For 9 crystals that contain sulfur, the mean nearest-neighbour distance, density and formation energy were computed with PET-MAD-S 1.6+D3(BJ) in UPET. The table shows them.

| crystal | mean nearest-neighbour distance (Å) | density (g/cm³) | formation energy (eV/atom) |
|---|---|---|---|
| AlIn7S8 (Cm) | 2.47 | 4.39 | -0.80 |
| LiSbS2 (C2/c) | 2.50 | 3.85 | -0.87 |
| Zn2CdS3 (I-4m2) | 2.36 | 4.47 | -0.98 |
| In3TeSeS (Cm) | 2.62 | 5.28 | -0.61 |
| Na3PS4 (I-42m) | 2.31 | 1.90 | -1.06 |
| Zn6Te5S (Cm) | 2.53 | 5.57 | -0.61 |
| HfPtS4 (P2/m) | 2.44 | 6.76 | -1.12 |
| Zn2Be2SeS3 (P3m1) | 2.19 | 3.86 | -1.04 |
| GeSnS4 (P3m1) | 2.49 | 4.15 | -0.46 |

On the whole, the formation energy is higher where the mean nearest-neighbour distance is larger. An exception is HfPtS4: its mean nearest-neighbour distance is larger than that of Zn2Be2SeS3 (2.44 Å against 2.19 Å), yet its formation energy is lower (-1.12 eV/atom against -1.04 eV/atom). With mean nearest-neighbour distances of 2.50 Å and 2.49 Å, LiSbS2 and GeSnS4 are close in mean nearest-neighbour distance, yet their formation energies of -0.87 eV/atom and -0.46 eV/atom are not. The mean nearest-neighbour distance is largest for In3TeSeS (2.62 Å) and smallest for Zn2Be2SeS3 (2.19 Å).